UPET was used with PET-OMat-S to calculate the bulk modulus and lattice parameter c of 9 crystals of space group I-42d that contain arsenic. The table gives the results.

\begin{tabular}{lrr}
\hline
crystal & bulk modulus (GPa) & c (Å) \\
\hline
BeSiAs2 & 76.3 & 10.7500 \\
MgSiAs2 & 57.5 & 10.8857 \\
BeGeAs2 & 67.0 & 10.9829 \\
ZnSiAs2 & 66.8 & 11.0733 \\
ZnGeAs2 & 57.3 & 11.3879 \\
ZnSnAs2 & 50.8 & 11.9631 \\
MgHfAs2 & 54.1 & 12.0303 \\
In2AsP & 52.5 & 12.1358 \\
CdSnAs2 & 42.3 & 12.1822 \\
\hline
\end{tabular}

Where the bulk modulus is higher, the lattice parameter c is mostly smaller. Check BeGeAs2 and MgSiAs2 for yourself. BeGeAs2 has the higher bulk modulus (67.0 GPa, against 57.5 GPa for MgSiAs2), yet its lattice parameter c (10.9829 Å) is larger than that of MgSiAs2 (10.8857 Å). Split the table in two. The 3 crystals that contain silicon average 10.9030 Å in lattice parameter c. The others average 11.7804 Å.